# Calculated band gap, ionisation energy and electron affinity of films with (101) faces

This table covers 8 films with (101) faces. For each, it gives the band gap, ionisation energy and electron affinity. We calculated them with PBE in GPAW. A separate relaxation with PBEsol gave the crystal structures used here.

| crystal | crystal structure | film | band gap (eV) | ionisation energy (eV) | electron affinity (eV) |
|---|---|---|---|---|---|
| Zr4HfO10(101) | I4/m | 8.5 Å | 3.8 | 6.45 | 2.7 |
| HfGeO4(101) | I4_1/a | 8.8 Å | 3.3 | 6.19 | 2.9 |
| InTlSe2(101) | I4/mcm | 7.8 Å | 1.3 | 4.90 | 3.6 |
| NaInTe2(101) | I4/mcm | 8.1 Å | 1.1 | 4.93 | 3.8 |
| InTe(101) | I4/mcm | 5.4 Å | 0.6 | 4.62 | 4.1 |
| ZnGa2S4(101) | I-42m | 18.6 Å | 2.0 | 6.27 | 4.3 |
| PtS(101) | P4_2/mmc | 12.1 Å | 0.4 | 5.27 | 4.9 |
| TiO2(101) | I4_1/amd | 10.5 Å | 2.6 | 7.49 | 4.9 |

The ionisation energy tends to follow the band gap. When the band gap is larger, the ionisation energy is mostly higher. InTlSe2(101) and PtS(101) go against this trend. InTlSe2(101) has the larger band gap of the two, 1.3 eV against 0.4 eV. Yet its ionisation energy is lower: 4.90 eV against 5.27 eV. Crystals that contain oxygen number 3. On average their band gap is 3.2 eV, against 1.1 eV for the others.